The defect formation energy, maximum shift of a host atom and outward shift of the neighbours in this table came from PET-MAD-S 1.6 calculations run in UPET, one for each of the 14 zinc vacancies.

| crystal | crystal structure | defect | defect formation energy (eV) | max. shift of a host atom (Å) | mean outward shift of neighbours (Å) |
|---|---|---|---|---|---|
| ZnCdTe2 | R3m | Zn vacancy, cell of 27 atoms | 2.348 | 0.27 | −0.089 |
| ZnBe3SeO3 | Pm | Zn vacancy, cell of 31 atoms | 0.925 | 0.24 | 0.153 |
| MgZnTe2 | P3m1 | Zn vacancy, cell of 35 atoms | 2.440 | 0.23 | −0.087 |
| Zn2CdS3 | P3m1 | Zn vacancy (site 1 of 4), cell of 35 atoms | 4.360 | 0.20 | −0.002 |
| Zn3CdSeS3 | P3m1 | Zn vacancy (next to 4 S), +3% biaxial strain in the (0001) plane, cell of 31 atoms | 4.409 | 0.20 | 0.011 |
| Zn3Al2Pt3 | Pm | Zn vacancy (next to 3 Al, 6 Pt and 4 Zn), cell of 31 atoms | 0.955 | 0.20 | −0.044 |
| RbZn4As3 | P4/mmm | Zn vacancy, cell of 31 atoms | 1.382 | 0.19 | −0.080 |
| ZnSnAs2 | R3m | Zn vacancy, cell of 27 atoms | 2.756 | 0.17 | −0.131 |
| SrZn2P2 | P-3m1 | Zn vacancy, cell of 29 atoms | 2.534 | 0.13 | 0.063 |
| Ti3Zn3N | Fd-3m | Zn vacancy (6-fold site), cell of 27 atoms | 1.491 | 0.12 | −0.123 |
| ZnS | P6_3mc | Zn vacancy (site 2 of 2), cell of 31 atoms | 4.886 | 0.11 | −0.033 |
| HfZn2 | cubic Laves | Zn vacancy, cell of 23 atoms | 1.519 | 0.09 | −0.081 |
| ZrZn2 | cubic Laves | Zn vacancy, cell of 23 atoms | 2.171 | 0.06 | −0.061 |
| NbZn3 | Cu3Au type | Zn vacancy, cell of 31 atoms | 2.044 | 0.05 | −0.033 |

Looking down the defect formation energy column, the Zn vacancy in ZnS came out on top with 4.886 eV, while the Zn vacancy in ZnBe3SeO3 was at the other end with 0.925 eV. Put side by side, outward shift of the neighbours and defect formation energy showed no clear relation for these crystals. The defect energies were for neutral defects, with atoms exchanged with the pure elements.